Computed mean nearest-neighbour distance and density of states near the Fermi level, films with (100) faces

The table gives mean nearest-neighbour distance and density of states near the Fermi level for 9 films with (100) faces, calculated with PBE in VASP 6.6.1.

| crystal | crystal structure | film | mean nearest-neighbour distance (Å) | DOS within 0.2 eV of the Fermi level (states/eV per atom) |
|---|---|---|---|---|
| CoSbS(100) | Pmn2_1 | 5.5 Å | 2.23 | 0.912 |
| TiTaSiGe(100) | Pmmn | 7.2 Å | 2.56 | 0.560 |
| Ni3Si2Ge(100) | – | 8 Å, Ge at the surface | 2.32 | 0.553 |
| Ni2RuSi6(100) | I4/mmm | 3.9 Å | 2.33 | 0.474 |
| AlSb(100) | I-4m2 | 10.9 Å | 2.89 | 0.433 |
| Cu2AgSn(100) | Ama2 | 6.7 Å | 2.69 | 0.402 |
| Al4CuIr(100) | I422 | 9.1 Å | 2.49 | 0.385 |
| Al2Cu(100) | C2/m | 13.4 Å | 2.63 | 0.362 |
| InAg3(100) | C2/m | 15.1 Å | 2.92 | 0.300 |

Of the crystals listed, CoSbS(100) has the highest density of states near the Fermi level (0.912 states/eV per atom). The lowest belongs to InAg3(100) (0.300 states/eV per atom). A higher density of states near the Fermi level tends to go with a smaller mean nearest-neighbour distance, though not in every case. TiTaSiGe(100) goes against this. Its density of states near the Fermi level is higher than that of Ni2RuSi6(100) (0.560 states/eV per atom against 0.474 states/eV per atom), yet its mean nearest-neighbour distance is larger (2.56 Å against 2.33 Å).